Computed volume per atom and density in crystals that contain rubidium

This table gives calculated values of the volume per atom and density for 12 crystals that contain rubidium. The calculations used PBEsol as implemented in VASP. The mean atomic mass in the table is not a result of the calculations but follows directly from the chemical formula.

\begin{tabular}{lrrrr}
\hline
crystal & structure & volume per atom (Å³) & mean atomic mass (u) & density (g/cm³) \\
\hline
RbAlH4 & I-4m2 & 16.405 & 19.41 & 1.97 \\
RbCOF3 & P2\_1/c & 15.563 & 28.41 & 3.03 \\
RbMgF3 & cubic perovskite & 13.334 & 33.35 & 4.15 \\
Rb2AgPdF6 & Fm-3m & 16.055 & 49.92 & 5.16 \\
Rb2InAgF6 & Fm-3m & 17.619 & 50.76 & 4.78 \\
CsRb3Li2In2Cl12 & R3m & 26.480 & 52.91 & 3.32 \\
RbLiBi2O6 & R32 & 14.005 & 60.64 & 7.19 \\
Rb4PdPtCl8 & I4/mmm & 31.604 & 66.21 & 3.48 \\
RbGaTeSe & Fmmm & 30.422 & 90.44 & 4.94 \\
Rb2AgSbI6 & P4/mmm & 41.623 & 116.20 & 4.64 \\
RbZnBi & P4/nmm & 32.164 & 119.94 & 6.19 \\
CsRbAu2Te2 & Pmm2 & 37.115 & 144.59 & 6.47 \\
\hline
\end{tabular}

The largest volume per atom in the table belongs to Rb2AgSbI6 (41.623 Å³), the smallest to RbMgF3 (13.334 Å³). The mean atomic mass generally follows the volume per atom. A larger volume per atom usually comes with a higher mean atomic mass, though not in every case. RbAlH4 and RbLiBi2O6 go against this tendency. The volume per atom of RbAlH4 is larger (16.405 Å³ against 14.005 Å³), while its mean atomic mass is lower: 19.41 u against 60.64 u. The volume per atom does not settle the mean atomic mass, as Rb4PdPtCl8 and RbZnBi show. Their volume per atom is close (31.604 Å³ against 32.164 Å³), while their mean atomic mass is 66.21 u against 119.94 u. A mean volume per atom of 15.643 Å³ is found for the 4 crystals that contain fluorine, against 28.727 Å³ for all other entries.